### Table of ionisation energy, band gap and electron affinity for films with (10-10) faces

Here we compare 11 films with (10-10) faces. We calculate their ionisation energy, band gap and electron affinity with PBEsol, using VASP. The calculations start from crystal structures that PBE has already relaxed.

| crystal | crystal structure | film | ionisation energy (eV) | band gap (eV) | electron affinity (eV) |
|---|---|---|---|---|---|
| ZnSe(10-10) | wurtzite | 7.0 Å | 5.76 | 1.77 | 4.0 |
| InP(10-10) | wurtzite | 14.5 Å | 5.16 | 0.81 | 4.3 |
| AlGa2In3As3P3(10-10) | P31m | 18.5 Å | 4.79 | 0.64 | 4.1 |
| CdS(10-10) | P6_3mc | 10.9 Å | 5.81 | 1.13 | 4.7 |
| Cs2BrCl(10-10) | R-3m | 5.9 Å | 5.39 | 3.96 | 1.4 |
| Sc2AlN3(10-10) | P-3m1 | 5.4 Å | 5.00 | 1.79 | 3.2 |
| HgSe(10-10) | P3_221 | 8.7 Å | 5.62 | 1.07 | 4.6 |
| ZnO(10-10) | wurtzite | 5.7 Å | 5.92 | 1.27 | 4.7 |
| MgS(10-10) | P6_3mc | 7.0 Å | 6.64 | 2.73 | 3.9 |
| BN(10-10) | wurtzite | 13.3 Å | 6.50 | 3.77 | 2.7 |
| MgZn3O4(10-10) | – | 11 Å, Mg at the surface | 5.14 | 1.18 | 4.0 |

The band gap and the electron affinity mostly move in opposite directions in this table. Compare ZnO(10-10) and AlGa2In3As3P3(10-10). The band gap of ZnO(10-10) is larger, 1.27 eV against 0.64 eV, but its electron affinity is larger: 4.7 eV against 4.1 eV.